Listed here are 8 crystals of three elements with their longitudinal speed of sound and minimum direct gap. All values were calculated with PW91 in VASP 6.6.1.

```
crystal          structure  longitudinal speed of sound (km/s)  minimum direct gap (eV)
SiGeO4                Cmmm                                9.48                    2.588
Si6GeSn                R3m                                6.60                    0.249
Si7Ge8Sn             P-4m2                                5.84                    0.347
TiNiSn        half-Heusler                                5.48                    1.134
ZrPtGe        half-Heusler                                4.73                    1.710
Li3AuO               Pm-3m                                3.93                    1.059
RbCdCl3   cubic perovskite                                3.76                    2.303
CsCdCl3   cubic perovskite                                3.57                    2.120
```

Sorting the entries by longitudinal speed of sound gives no recognizable pattern in the minimum direct gap. Taking only the 3 crystals that contain silicon, the mean longitudinal speed of sound comes to 7.31 km/s. The remaining crystals give 4.29 km/s.